For 7 crystals of four elements, the elastic constant C11 and formation energy below were calculated with MACE-MPA-0 in MACE 0.3.16. Unlike the other columns, the mean atomic mass follows directly from the formula.

| crystal | C11 (GPa) | mean atomic mass (u) | formation energy (eV/atom) |
|---|---|---|---|
| AgPtRhBi (F-43m) | 119.63 | 153.7 | 0.030 |
| CsKMnH6 (F-43m) | 36.57 | 25.9 | −0.162 |
| AuPdSnBi (P3m1) | 97.23 | 157.8 | −0.280 |
| Na2LiSbO4 (P-6m2) | 95.67 | 29.8 | −1.460 |
| KNb2BiO6 (Fm-3m) | 273.04 | 53.0 | −2.203 |
| Ca2TiGeO6 (R3) | 258.68 | 29.7 | −2.823 |
| Ba3ZrTi2O9 (P-3m1) | 285.86 | 49.5 | −3.271 |

As a rule, a higher formation energy goes with a lower elastic constant C11 in this table. AgPtRhBi runs against this: its formation energy is higher than that of Na2LiSbO4 (0.030 eV/atom against −1.460 eV/atom), but its elastic constant C11 is higher (119.63 GPa against 95.67 GPa). The elastic constant C11 ranges from 36.57 GPa for CsKMnH6 to 285.86 GPa for Ba3ZrTi2O9.